The table lists mean nearest-neighbour distance, minimum optical phonon frequency and formation energy for 17 crystals that contain bismuth. All values were calculated with SevenNet-0+D3(BJ) in SevenNet 0.13.0.

| crystal | mean nearest-neighbour distance (Å) | min. optical phonon at Γ (cm⁻¹) | formation energy (eV/atom) |
|---|---|---|---|
| Bi4Sb2Te5Se (P3m1) | 3.046 | 16.41 | -0.219 |
| Bi2Sb2Te5Se (C2/m) | 3.027 | 30.42 | -0.230 |
| Bi5AsTe5Se4 (P3m1) | 2.963 | -40.95 | -0.270 |
| Bi3SbTe4Se2 (Cm) | 2.986 | 28.83 | -0.279 |
| Bi2TeSe (P3m1) | 3.019 | 17.78 | -0.292 |
| GaBi5Te5Se4 (P3m1) | 2.957 | -26.94 | -0.306 |
| Bi4Se3S3 (C2/m) | 2.814 | 31.74 | -0.443 |
| ScBi2SbTe4Se2 (Pm) | 2.888 | 31.41 | -0.504 |
| Li6LaYBi4 (P2/m) | 2.854 | 27.89 | -0.750 |
| CsLiBi2O6 (R32) | 2.227 | -211.09 | -1.087 |
| KLiBi2O6 (R3) | 2.166 | 124.77 | -1.221 |
| Ca2NbBiO6 (Amm2) | 2.017 | 37.78 | -2.397 |
| Ba2NbBiO6 (Amm2) | 2.152 | 44.92 | -2.462 |
| NaZr2BiO6 (P4/mmm) | 2.226 | -174.04 | -2.510 |
| Ba2TaBiO6 (R-3) | 2.188 | 27.97 | -2.668 |
| NaHf2BiO6 (P4/mmm) | 2.198 | -161.90 | -2.694 |
| LaAl2BiO6 (R32) | 2.011 | -95.20 | -2.833 |

The mean nearest-neighbour distance and the formation energy tend to rise together. Crystals with a larger mean nearest-neighbour distance mostly have a higher formation energy. NaHf2BiO6 goes against this trend. Its mean nearest-neighbour distance is larger than that of Ca2NbBiO6, 2.198 Å against 2.017 Å. Yet its formation energy is lower, -2.694 eV/atom against -2.397 eV/atom. The 8 crystals that contain oxygen have a mean formation energy of -2.234 eV/atom. The others average -0.366 eV/atom. In the table below, a negative frequency denotes an imaginary one. A structure with an imaginary frequency is not stable in this form.